**Table of density, formation energy and volume per atom for crystals of space group P3m1**

The table lists the density, formation energy and volume per atom of 11 crystals of space group P3m1. All values were calculated with LDA in GPAW.

```
crystal     density (g/cm³)  formation energy (eV/atom)  volume per atom (Å³)
Mg2TeSe               3.704                       -1.02                  28.6
MgCd2S3               4.137                       -0.97                  23.1
GaAlN2                4.750                       -1.19                  10.9
AlGa2InAs4            5.123                       -0.30                  23.5
TiPdRuSi6             5.142                       -0.34                  15.2
SnGeSiC               5.792                        0.23                  16.6
BaGaGeH               5.822                       -0.59                  20.0
In2SbAs               5.878                       -0.12                  30.1
Ta3Si3Ge5C            7.235                        0.41                  19.2
SnPbSeC               7.278                        0.57                  23.8
GePb6C5               9.730                        1.33                  19.6
```

Among these crystals, GePb6C5 has the highest formation energy (1.33 eV/atom) and GaAlN2 the lowest formation energy (-1.19 eV/atom). In most pairs of crystals, the one with the higher formation energy also has the higher density. Not every crystal fits. AlGa2InAs4 has the higher formation energy (-0.30 eV/atom, against -0.59 eV/atom for BaGaGeH) but the lower density (5.123 g/cm³, against 5.822 g/cm³). Crystals that contain carbon, 4 in all, average 0.64 eV/atom in formation energy, against -0.65 eV/atom for the rest.